Computed bulk modulus and elastic constant C13 for crystals of space group P-4m2

For 20 crystals of space group P-4m2 I computed the bulk modulus and elastic constant C13 with SevenNet-l3i5. The calculations were carried out in SevenNet, and the table summarizes the results.

| crystal | bulk modulus (GPa) | C13 (GPa) |
|---|---|---|
| LiIn3P2Te2 | 31.89 | 20.1 |
| LiInSe2 | 30.95 | 23.0 |
| In2SbAs | 41.30 | 32.9 |
| In3AgP2Te2 | 43.11 | 33.1 |
| Ga2SbAs | 48.44 | 36.4 |
| Sc3AgAs2Se2 | 43.85 | 40.0 |
| Si3Sn | 61.68 | 42.6 |
| Al3AgAs2Se2 | 55.84 | 45.8 |
| Al2SbAs | 58.38 | 47.7 |
| SiGe2Sn | 65.71 | 50.8 |
| CdCuO2 | 82.21 | 53.0 |
| La2O3 | 98.94 | 60.7 |
| Si3Ge | 85.58 | 61.8 |
| GeSn2C | 71.71 | 63.5 |
| Gd2MnFeSi2 | 98.24 | 80.3 |
| Mg3Ni8Pd | 140.14 | 109.7 |
| Zn5CuO6 | 130.22 | 120.6 |
| Co2NiIrGe2 | 171.88 | 141.5 |
| MnFeCo3Ni3 | 196.03 | 164.1 |
| NbCo3Cu3Os | 189.45 | 167.0 |

Of the crystals in the table, MnFeCo3Ni3 has the highest bulk modulus, 196.03 GPa, and LiInSe2 has the lowest, 30.95 GPa. Crystals with a higher elastic constant C13 tend to have a higher bulk modulus as well, although the trend is not strict. An exception is GeSn2C: its elastic constant C13 of 63.5 GPa is higher than that of La2O3 (60.7 GPa), but its bulk modulus is lower, 71.71 GPa compared with 98.94 GPa. In the series Al2SbAs 58.38 GPa, Ga2SbAs 48.44 GPa, In2SbAs 41.30 GPa, where only one element changes down a group, the bulk modulus falls at every step. The present results do not establish that every crystal considered here can be synthesized. Some of them are known only from calculations.